Given below are defect formation energy and gap between filled and empty levels of 18 point defects in crystals that contain calcium, as calculated with r2SCAN using the unnamed code.

| crystal | crystal structure | defect | defect formation energy (eV) | gap between filled and empty levels (eV) |
|---|---|---|---|---|
| CaSO4 | Cmcm | Ca vacancy, cell of 47 atoms | 12.2 | 0.00 |
| CaTiO3 | cubic perovskite | Ca vacancy, cell of 39 atoms | 8.9 | 0.00 |
| CaLa2S4 | I-42d | Ca vacancy, cell of 27 atoms | 5.9 | 1.81 |
| CaMo2PbO8 | I-4 | O vacancy (site 2 of 2), cell of 23 atoms | 5.1 | 1.03 |
| Ba3CaCl4F4 | I4mm | Cl vacancy (13-fold site), cell of 23 atoms | 4.9 | 0.84 |
| CaGa4O7 | C2/c | O vacancy (site 3 of 4), cell of 23 atoms | 4.6 | 3.09 |
| CaGe2O5 | P-1 | O vacancy (site 5 of 5), cell of 31 atoms | 4.1 | 2.99 |
| Ca2GeO4 | P2_1/c | O vacancy (site 4 of 4), cell of 27 atoms | 3.9 | 3.48 |
| CaCN2 | R-3m | Cu interstitial, cell of 53 atoms | 3.9 | 0.48 |
| BaCaAu2Sb2 | P-3m1 | Ba vacancy, cell of 23 atoms | 3.8 | 0.00 |
| Ca2PtO4 | Pbam | O vacancy (next to 4 Ca and 1 Pt), cell of 27 atoms | 3.8 | 1.25 |
| CaF2 | Pnma | O interstitial, cell of 25 atoms | 3.2 | 4.80 |
| CaO | I4/mmm | H interstitial, +3% biaxial strain in the (001) plane, cell of 33 atoms | 2.9 | 0.00 |
| Ba2CaWO6 | I4/m | Ba-on-Ca antisite, cell of 40 atoms | 2.8 | 3.26 |
| CaI2 | Pnnm | Ca interstitial, cell of 25 atoms | 1.4 | 0.00 |
| Ca3GeO | Imma | H interstitial, cell of 31 atoms | 0.7 | 0.00 |
| CaZnBiF | P4/nmm | Ca-on-Zn antisite, cell of 32 atoms | −0.8 | 0.57 |
| CsCaH3 | R-3m | O interstitial, −1% biaxial strain in the (111) plane, cell of 46 atoms | −3.8 | 3.46 |

In this table, the gap between filled and empty levels does not follow the defect formation energy in any clear way.